# Calculated formation energy, band gap and volume per atom for crystals that contain sulfur

This table covers formation energy, band gap and volume per atom for 17 crystals that contain sulfur. The numbers come from calculations. They were run in SIESTA with PBE. The atomic mass column needs no calculation. The formula fixes it.

| crystal | structure | formation energy (eV/atom) | band gap (eV) | mean atomic mass (u) | volume per atom (Å³) |
|---|---|---|---|---|---|
| PbSO3 | P2_1/m | -1.2132 | 3.1 | 57 | 15.49 |
| Mg4CuS5 | I4/mmm | -1.1823 | 0.0 | 32 | 17.53 |
| BaCu2S2 | I4/mmm | -0.9960 | 0.6 | 66 | 19.63 |
| GaAuS2 | C2/m | -0.1943 | 0.0 | 83 | 18.64 |
| Zn3HgTeSe2S | Pm | -0.4915 | 0.0 | 89 | 26.30 |
| PbS2O5 | P2_1/c | -1.0903 | 3.3 | 44 | 15.27 |
| FeCo8Se4S4 | I4/mmm | -0.2775 | 0.0 | 57 | 14.99 |
| Pb3TeSeS | Cm | -0.5295 | 0.6 | 143 | 31.87 |
| NaVS2 | R3m | -1.1049 | 0.0 | 35 | 18.58 |
| Mg3Zn3Hg2Se4S4 | P1 | -0.8321 | 1.2 | 70 | 25.22 |
| TiNbS4 | Cmmm | -1.2007 | 0.0 | 45 | 20.18 |
| CdZnS2 | P4/mmm | -0.5052 | 0.0 | 60 | 19.09 |
| CaFeSO | Cmcm | -1.5787 | 0.0 | 36 | 16.22 |
| Zn4CdSeS4 | Cm | -0.7580 | 1.6 | 58 | 22.31 |
| Sn2Pb2Te2SeS | Pm | -0.4492 | 0.3 | 127 | 31.39 |
| HfMoS4 | Cmmm | -0.9451 | 0.0 | 67 | 20.90 |
| LiNiSO | R3m | -0.9504 | 0.0 | 28 | 11.62 |

Pb3TeSeS has the largest volume per atom in the table, at 31.87 Å³. LiNiSO has the smallest, at 11.62 Å³. Compare the mean atomic mass with the volume per atom. Crystals with a higher mean atomic mass mostly have a larger volume per atom too. This is a tendency, not a rule. An exception is GaAuS2 compared with Zn4CdSeS4. Its mean atomic mass is higher: 83 u versus 58 u. Its volume per atom is smaller: 18.64 Å³ versus 22.31 Å³. Averages help here. The 3 crystals that contain tellurium reach a mean volume per atom of 29.85 Å³. The rest give a mean of 18.26 Å³. With PBE, calculated band gaps tend to fall below measured values. Expect slightly low densities from PBE. The reason is that its volumes are usually slightly too large.